**Crystals of space group R3, calculated volume per atom, density and minimum direct gap**

The table below lists the volume per atom, density and minimum direct gap of 12 crystals of space group R3, calculated with r2SCAN in VASP.

| crystal | volume per atom (Å³) | density (g/cm³) | minimum direct gap (eV) |
|---|---|---|---|
| Mg3SeS2 | 23.7 | 2.5 | 3.8 |
| Ti3Cu2P6TeO24 | 12.7 | 3.5 | 0.7 |
| AlGa3S6 | 17.9 | 4.0 | 1.8 |
| InSnPS6 | 20.9 | 4.0 | 1.2 |
| Cd2Ge2N3Cl3 | 16.7 | 5.1 | 1.5 |
| Na2TaNbSe6 | 24.8 | 5.3 | 1.0 |
| BaTiFe2O6 | 11.8 | 5.5 | 1.5 |
| Na2BiSbO6 | 13.6 | 5.8 | 2.3 |
| LuScAl2O6 | 9.9 | 6.2 | 5.3 |
| In5BN6 | 13.4 | 6.9 | 0.5 |
| MgHfCdGeO6 | 11.0 | 7.3 | 3.7 |
| AlCoBi2O6 | 11.0 | 9.0 | 1.6 |

Na2TaNbSe6 came out with the largest volume per atom, 24.8 Å³, while LuScAl2O6 had the smallest volume per atom, 9.9 Å³. Crystals with a larger volume per atom mostly had a lower density, though not in every case. An exception to this was found in Na2TaNbSe6 compared with Ti3Cu2P6TeO24: 24.8 Å³ against 12.7 Å³ for the volume per atom, which is larger for Na2TaNbSe6, but 5.3 g/cm³ against 3.5 g/cm³ for the density, which is higher for Na2TaNbSe6. For Na2TaNbSe6 the volume per atom was larger than for Ti3Cu2P6TeO24, yet the density was higher. This followed from the mean atomic mass, which was 79 u for Na2TaNbSe6 and 27 u for Ti3Cu2P6TeO24. In5BN6 and BaTiFe2O6 also went against the trend: In5BN6 had the larger volume per atom (13.4 Å³ against 11.8 Å³), yet its density was higher than that of BaTiFe2O6 (6.9 g/cm³ against 5.5 g/cm³). In5BN6 came out denser than BaTiFe2O6 despite taking more volume per atom. The reason was its higher mean atomic mass, 56 u compared with 39 u. For the 6 crystals that contain oxygen, the mean volume per atom came to 11.7 Å³, compared with 19.6 Å³ for the others.